# Calculated formation energy, band gap and volume per atom of crystals of space group P2

For 14 crystals of space group P2, the formation energy, band gap and volume per atom were calculated with r2SCAN, using VASP, and are collected in the table below. Unlike the other columns, the mean atomic mass comes from the formula alone and was not calculated.

| crystal | mean atomic mass (u) | formation energy (eV/atom) | band gap (eV) | volume per atom (Å³) |
|---|---|---|---|---|
| SiGe3O8 | 31.2 | -2.07 | 3.418 | 8.78 |
| Sc6AlInN8 | 32.7 | -1.77 | 1.139 | 11.26 |
| TaAl2PO8 | 32.8 | -2.86 | 4.078 | 9.00 |
| TaNbAl2O8 | 38.0 | -3.19 | 3.773 | 10.04 |
| TiTaVSi6 | 49.8 | -0.47 | 0.000 | 13.67 |
| ZrHfSn2O8 | 52.9 | -2.84 | 3.815 | 12.10 |
| HfTiNb2Si8 | 53.1 | -0.50 | 0.000 | 14.77 |
| Ca2Ag3AuSi2S8 | 57.1 | -0.94 | 1.518 | 21.56 |
| TiTaWSi6 | 64.6 | -0.42 | 0.000 | 13.90 |
| Si4GeSn3 | 67.6 | 0.14 | 0.000 | 25.49 |
| HfTiTa2Si8 | 67.7 | -0.46 | 0.000 | 14.70 |
| HfTiTaNbN4 | 69.5 | -1.56 | 0.000 | 10.67 |
| AlGa5SbAs5 | 72.7 | -0.43 | 0.833 | 23.74 |
| ZnCdW2Se8 | 98.1 | -0.25 | 0.000 | 22.68 |

There is a general trend in the table. When the formation energy is higher, the volume per atom is in most cases larger as well. Compare TiTaWSi6 with Ca2Ag3AuSi2S8: the formation energy is higher for TiTaWSi6 (-0.42 eV/atom) than for Ca2Ag3AuSi2S8 (-0.94 eV/atom), while the volume per atom of TiTaWSi6 (13.90 Å³) is smaller than that of Ca2Ag3AuSi2S8 (21.56 Å³). This is an exception to the tendency. A mean volume per atom of 9.98 Å³ is found for the 4 crystals that contain oxygen, against 17.24 Å³ for the remaining ones.